**Outward shift of the neighbours, maximum shift of a host atom and maximum atomic spin moment of point defects in crystals that contain selenium**

Values of outward shift of the neighbours, maximum shift of a host atom and maximum atomic spin moment are given for 9 point defects in crystals that contain selenium. All were obtained from rev-vdW-DF2 calculations performed with VASP.

```
crystal    crystal structure                                             defect  mean outward shift of neighbours (Å)  max. shift of a host atom (Å)  max. spin moment of an atom (μB)
MoSeS                 P6_3mc                 Mo-on-S antisite, cell of 24 atoms                                 -0.06                            0.1                              1.55
NbFeSe4                P-6m2                Nb-on-Fe antisite, cell of 24 atoms                                  0.15                            0.2                              1.24
WMoSe2S2               P-6m2                Mo-on-Se antisite, cell of 24 atoms                                 -0.05                            0.1                              1.54
Mo4Se3S5                P3m1  Mo-on-Se antisite (site 3 of 3), cell of 36 atoms                                 -0.10                            0.1                              1.47
SnSeS                   P3m1         Se vacancy (site 1 of 2), cell of 23 atoms                                  0.02                            0.6                              0.01
Mo2TeSe2S               P3m1                 Mo-on-S antisite, cell of 24 atoms                                 -0.08                            0.1                              1.57
W3MoSe8                P-6m2  Mo-on-Se antisite (site 2 of 4), cell of 36 atoms                                 -0.15                            0.2                              1.36
WMo3Se8                 Pmm2  Mo-on-Se antisite (site 1 of 4), cell of 24 atoms                                 -0.06                            0.1                              1.51
WMoTe2Se2               P3m1         Se vacancy (site 3 of 4), cell of 35 atoms                                  0.07                            0.1                              0.03
```

The Mo-on-S antisite in Mo2TeSe2S has the largest maximum atomic spin moment in the table, 1.57 μB. The smallest value, 0.01 μB, belongs to the Se vacancy in SnSeS. Where the maximum atomic spin moment is larger, the maximum shift of a host atom is mostly smaller. Although the Mo-on-Se antisite in W3MoSe8 has a larger maximum atomic spin moment than the Se vacancy in WMoTe2Se2 (1.36 μB and 0.03 μB), its maximum shift of a host atom of 0.2 Å is larger than the 0.1 Å of the Se vacancy in WMoTe2Se2.